Results for crystals of three elements: maximum atomic spin moment and density of states near the Fermi level

The table below lists the maximum atomic spin moment and density of states near the Fermi level of 12 crystals of three elements, calculated with LDA in SIESTA. Before these calculations, the structures had been relaxed with another method, PBE. Keep in mind that the mean atomic mass is given by the formula. It is not an output of the calculations.

| crystal | structure | max. spin moment of an atom (μB) | DOS within 0.2 eV of the Fermi level (states/eV per atom) | mean atomic mass (u) |
|---|---|---|---|---|
| Mn3GaN | Pm-3m | 1.0 | 0.7 | 49.7 |
| FeCoPd2 | Pmm2 | 2.9 | 1.0 | 81.9 |
| MnAlNi | P6_3/mmc | 2.9 | 0.7 | 46.9 |
| FeCoB2 | Amm2 | 0.9 | 0.7 | 34.1 |
| TiVO4 | I-4m2 | 0.9 | 0.5 | 27.1 |
| Al3CoN | R3m | 0.0 | 0.7 | 30.8 |
| CoNi2Cu | P4mm | 1.6 | 1.1 | 60.0 |
| Ni2PdPt | P4mm | 0.8 | 1.6 | 104.7 |
| TiFe2Mo | P4/mmm | 1.1 | 0.9 | 63.9 |
| FeNi2O3 | P-3m1 | 3.6 | 1.3 | 36.9 |
| MnCo2Ni | Pmm2 | 2.0 | 1.6 | 57.9 |
| SrRuO3 | cubic perovskite | 0.7 | 0.8 | 47.3 |

- If you split the table into the 5 crystals that contain nickel and the rest, the mean density of states near the Fermi level is 1.3 states/eV per atom for the first group and 0.8 states/eV per atom for the second.
- On the whole, the mean atomic mass rises with the density of states near the Fermi level: where the density of states near the Fermi level is higher, the mean atomic mass is mostly higher too.
- One exception is FeNi2O3, whose density of states near the Fermi level of 1.3 states/eV per atom is higher than the 0.7 states/eV per atom of Mn3GaN, whilst its mean atomic mass, 36.9 u, is lower than 49.7 u.